The table lists 7 crystals of space group Pmm2 that contain selenium. For each, it gives the lattice parameter c and volume per atom. All values were calculated with rev-vdW-DF2 in CP2K 2026.2.

```
crystal        c (Å)  volume per atom (Å³)
Zn2CdHgTe2Se2   6.22                  29.6
ZnCdTeSe        6.20                  29.4
Nb2MoSnSe8      6.31                  23.3
W3SnSe8         6.19                  22.7
TiNb2MoSe8      5.99                  22.0
HfWMo2Se8       5.90                  21.9
Nb2WMoSe8       5.88                  21.7
```

The top value of the lattice parameter c belongs to Nb2MoSnSe8: 6.31 Å. The bottom value belongs to Nb2WMoSe8: 5.88 Å. The lattice parameter c tends to follow the volume per atom. Crystals whose volume per atom is larger mostly have a lattice parameter c that is larger.

An exception is Zn2CdHgTe2Se2 compared with Nb2MoSnSe8. Its volume per atom is larger: 29.6 Å³ versus 23.3 Å³. Its lattice parameter c is smaller: 6.22 Å versus 6.31 Å. 3 of the crystals contain tungsten. Their mean lattice parameter c is 5.99 Å. For the others it is 6.18 Å.